**Mean nearest-neighbour distance and formation energy computed for crystals of three elements**

Calculated quantities: mean nearest-neighbour distance and formation energy. Set: 8 crystals of three elements. Method: PET-OMat-S+D3(BJ). Program: UPET. The mean atomic mass is not a calculated result. It follows directly from the chemical formula.

```
crystal,mean nearest-neighbour distance (Å),formation energy (eV/atom),mean atomic mass (u)
TiPtSn (half-Heusler),2.6688,-0.8328,120.55
LaInSe3 (Pnma),2.7642,-1.2652,98.13
In8Se5S3 (Cm),2.5932,-0.5295,88.10
BaSr3S6 (Imm2),2.6284,-1.7721,59.26
GaInN2 (R3m),2.0026,-0.2577,53.14
AlGa4P5 (Cm),2.3569,-0.4394,46.07
Si2CN4 (Aea2),1.4971,-0.7857,17.74
CdB2H8 (P4_2nm),1.3018,-0.0228,12.92
```

On the whole, formation energy decreases as mean nearest-neighbour distance increases. Entries with a larger mean nearest-neighbour distance mostly show a lower formation energy. AlGa4P5 and Si2CN4 deviate from this tendency. AlGa4P5 has the larger mean nearest-neighbour distance of the two (2.3569 Å against 1.4971 Å), yet its formation energy is higher than that of Si2CN4 (-0.4394 eV/atom against -0.7857 eV/atom). Formation energy ranges from -1.7721 eV/atom for BaSr3S6 to -0.0228 eV/atom for CdB2H8.